Here we look at 13 silicon vacancies in crystals that contain carbon. For each one, the table gives the defect formation energy and outward shift of the neighbours as calculated with PBEsol using VASP.

```
crystal    crystal structure                                      defect  defect formation energy (eV)  mean outward shift of neighbours (Å)
WMoSiC                  P3m1                Si vacancy, cell of 35 atoms                          1.70                                -0.003
Si4GeC                  Imm2  Si vacancy (site 1 of 4), cell of 29 atoms                          0.84                                -0.432
Si4SnC5                 P3m1  Si vacancy (site 3 of 4), cell of 29 atoms                          7.45                                 0.340
Si7SnC8                   Cm  Si vacancy (site 1 of 7), cell of 31 atoms                          7.93                                 0.192
Si7C                    Amm2  Si vacancy (site 2 of 5), cell of 31 atoms                          1.33                                -0.500
Si6GeC3                   Cm  Si vacancy (site 5 of 6), cell of 29 atoms                          1.25                                 0.019
TiSiC2                  P3m1  Si vacancy (site 3 of 4), cell of 47 atoms                          7.54                                 0.425
WSiC2                    R3m                Si vacancy, cell of 27 atoms                          3.98                                 0.286
SiPbC2                  P3m1  Si vacancy (site 1 of 2), cell of 31 atoms                          6.34                                 0.225
Hf5Si2C3                R-3m                Si vacancy, cell of 29 atoms                          2.56                                -0.021
MoSi3C4                 P3m1  Si vacancy (site 3 of 3), cell of 31 atoms                          5.72                                 0.167
SiC                      R3m  Si vacancy (site 2 of 5), cell of 39 atoms                          6.75                                 0.253
Si5GeSnC5               P3m1  Si vacancy (site 2 of 5), cell of 35 atoms                          5.72                                 0.390
```

A quick scan shows that the outward shift of the neighbours ranges from -0.500 Å for the Si vacancy in Si7C up to 0.425 Å for the Si vacancy in TiSiC2. As a general pattern, the defect formation energy tends to be higher where the outward shift of the neighbours is larger. Some crystals may not follow it.

Exceptions do occur, such as the Si vacancy in Si5GeSnC5 compared with the Si vacancy in Si7SnC8. With 0.390 Å against 0.192 Å, the Si vacancy in Si5GeSnC5 has the larger outward shift of the neighbours, but its defect formation energy (5.72 eV) is lower than that of the Si vacancy in Si7SnC8 (7.93 eV). Splitting the table into two groups helps. Those that contain tin, 3 crystals in all, average 0.307 Å in outward shift of the neighbours, compared with 0.042 Å for the rest.

All defects here are neutral. Their energies refer to atoms exchanged with the pure elements.